Computed volume per atom and density for crystals of space group C2

The table that follows gathers 11 crystals of space group C2 together with their volume per atom and density. The values are not measured but calculated, with PBE as implemented in VASP 6.6.1. Note that only the mean atomic mass is not calculated here: it is determined by the formula.

| crystal | mean atomic mass (u) | volume per atom (Å³) | density (g/cm³) |
|---|---|---|---|
| Li | 6.9 | 20.08 | 0.574 |
| Li3F2 | 11.8 | 15.40 | 1.268 |
| AlN | 20.5 | 16.02 | 2.125 |
| Mg2Ti2O3 | 27.5 | 10.92 | 4.178 |
| Al5P2 | 28.1 | 20.70 | 2.256 |
| Be4Se3 | 39.0 | 18.19 | 3.560 |
| Zn3S5 | 44.6 | 20.38 | 3.630 |
| Cd2S5 | 55.0 | 25.54 | 3.577 |
| SeS | 55.5 | 29.05 | 3.173 |
| AlGa3Sb4 | 90.4 | 30.13 | 4.982 |
| InSe | 96.9 | 27.11 | 5.935 |

By and large, volume per atom and mean atomic mass move in the same direction in this table. I note an exception in Li and Mg2Ti2O3. Although Li has a larger volume per atom (20.08 Å³) than Mg2Ti2O3 (10.92 Å³), its mean atomic mass of 6.9 u is lower than the 27.5 u found for Mg2Ti2O3. The largest volume per atom in the table belongs to AlGa3Sb4 and the smallest to Mg2Ti2O3. Similar volumes per atom do not imply similar mean atomic masses, as Li and Zn3S5 show: 20.08 Å³ and 20.38 Å³ in volume per atom, but 6.9 u and 44.6 u in mean atomic mass.